We calculate volume per atom and density for 20 crystals that contain dysprosium with PBE, running VASP 6.6.1, and list the results below. The mean atomic mass is not a calculated result. It follows directly from the formula.

| crystal | structure | volume per atom (Å³) | density (g/cm³) | mean atomic mass (u) |
|---|---|---|---|---|
| DyRhN2 | P4/mmm | 11.6 | 10.5 | 73 |
| DyAgH2 | P6_3/mmc | 13.1 | 8.7 | 68 |
| DyBe | P6_3/mmc | 19.5 | 7.3 | 86 |
| DyW2 | Pmmn | 19.7 | 14.9 | 177 |
| Dy2H | I4/mmm | 21.6 | 8.3 | 109 |
| DyGe3P | P4/mmm | 21.6 | 6.3 | 82 |
| DyW2 | F-43m | 22.2 | 13.2 | 177 |
| Dy3O2 | P6/mmm | 22.4 | 7.7 | 104 |
| Li3Dy | Fm-3m | 22.9 | 3.3 | 46 |
| DyMgF | P4mm | 23.8 | 4.8 | 69 |
| Dy3GaS2 | P-4m2 | 26.4 | 6.5 | 104 |
| Dy3Hf | Cu3Au type | 26.7 | 10.4 | 166 |
| CaDyAs3 | cubic perovskite | 28.1 | 5.1 | 85 |
| DyMgSb3 | Pmmm | 29.1 | 6.3 | 110 |
| Dy3Br | Cmmm | 29.7 | 7.9 | 142 |
| Dy2Ti | antifluorite | 30.3 | 6.8 | 124 |
| Dy2H | cubic Laves | 31.6 | 5.7 | 109 |
| CaDyAs3 | P4mm | 32.2 | 4.4 | 85 |
| DyMgSb3 | cubic perovskite | 38.1 | 4.8 | 110 |
| Ca4Dy | Pm-3m | 45.9 | 2.3 | 65 |

The volume per atom and the density tend to move in opposite directions: a larger volume per atom usually comes with a lower density. Dy2Ti and Li3Dy do not fit the tendency. With the larger volume per atom (30.3 Å³ against 22.9 Å³), Dy2Ti still has the higher density (6.8 g/cm³ against 3.3 g/cm³).

Dy2Ti has more volume per atom than Li3Dy and still comes out denser. Its atoms weigh 124 u on average, against 46 u in Li3Dy. Since density is mean atomic mass over volume per atom, this difference in mass decides the comparison. The comparison of Dy3Hf with DyGe3P yields a further exception. Here Dy3Hf shows the larger volume per atom, 26.7 Å³ against 21.6 Å³ for DyGe3P, and still its density is higher, namely 10.4 g/cm³ rather than 6.3 g/cm³. The comparison of Dy3Hf and DyGe3P follows from the atomic masses. The atoms of Dy3Hf average 166 u, those of DyGe3P only 82 u. With density given by mean atomic mass over volume per atom, Dy3Hf ends up denser even though its volume per atom is larger. Averaged over the 3 crystals that contain calcium, the volume per atom is 35.4 Å³, against 24.1 Å³ for the rest.